### Table of surface energy and mean nearest-neighbour distance for films that contain hafnium

Below are 19 films that contain hafnium with their surface energy and mean nearest-neighbour distance, all computed with MACE-MPA-0 using MACE 0.3.16.

| crystal | crystal structure | film | surface energy (J/m²) | mean nearest-neighbour distance (Å) |
|---|---|---|---|---|
| BaHfO2(11-20) | R3m | 3.7 Å | -0.046 | 2.11 |
| HfSnS4(110) | Imma | 7.8 Å | 0.396 | 2.49 |
| SrHfZn2(110) | P4/mmm | 7.4 Å | 0.718 | 2.92 |
| SrHfO3(100) | I4/mcm | 5.7 Å | 1.039 | 2.10 |
| HfGeSe(100) | P4/nmm | 11.1 Å | 1.159 | 2.69 |
| HfTiCrN3(110) | I4mm | 6.5 Å | 1.242 | 2.07 |
| HfMoAs4(010) | Cm | 5.0 Å | 1.245 | 2.52 |
| Y2HfGeO7(010) | Cm | 4.6 Å | 1.335 | 1.92 |
| Zr2HfN3(001) | I4/mmm | 13.7 Å | 1.380 | 2.23 |
| Hf3As2S3(10-10) | P-62m | 18.5 Å | 1.393 | 2.51 |
| Hf2TiCN2(010) | Imm2 | 9.0 Å | 1.563 | 2.17 |
| HfNbCN(11-20) | P-6m2 | 5.6 Å | 1.684 | 2.11 |
| HfTiN(100) | Cmmm | 13.9 Å | 1.903 | 2.12 |
| Hf2Si(101) | I4/mcm | 10.0 Å | 2.045 | 2.70 |
| HfBe2(11-20) | P6/mmm | 9.4 Å | 2.105 | 2.33 |
| HfFe2W(110) | P4/mmm | 4.2 Å | 2.168 | 2.45 |
| ZrHf2TiN4(010) | C2/m | 7.9 Å | 2.429 | 2.13 |
| HfTi2N3(10-10) | P-3m1 | 5.4 Å | 2.602 | 1.97 |
| ZrHf2C3(001) | Immm | 14.6 Å | 3.276 | 2.27 |

The table shows no clear relation between mean nearest-neighbour distance and surface energy.